Listed here are 7 crystals of two elements with their longitudinal speed of sound, formation energy, phonon-limited resistivity at 300 K and Drude plasma energy, calculated with PBEsol in the unnamed code.

| crystal | structure | longitudinal speed of sound (km/s) | formation energy (eV/atom) | resistivity from phonons at 300 K (μΩ cm) | Drude plasma energy (eV) |
|---|---|---|---|---|---|
| NbW | Cmmm | 5.139 | -0.053 | 4.4 | 8.177 |
| TaRe2 | CdI2 type | 5.096 | -0.042 | 13.8 | 8.174 |
| NbMo | Cmmm | 5.941 | -0.084 | 4.7 | 8.306 |
| TiCu2 | P6/mmm | 5.633 | -0.132 | 22.6 | 5.142 |
| LaSe | rock salt | 4.328 | -2.029 | 18.3 | 5.511 |
| Ir2Sb | antifluorite | 4.476 | 0.215 | 4.7 | 6.803 |
| IrSn2 | fluorite | 3.985 | -0.310 | 16.0 | 5.976 |

The highest formation energy in the table is that of Ir2Sb, 0.215 eV/atom. The lowest is that of LaSe, -2.029 eV/atom. Crystals with a higher formation energy mostly have a lower phonon-limited resistivity at 300 K. An exception is TaRe2. Its formation energy is higher than that of NbMo (-0.042 eV/atom against -0.084 eV/atom), but its phonon-limited resistivity at 300 K is higher: 13.8 μΩ cm against 4.7 μΩ cm.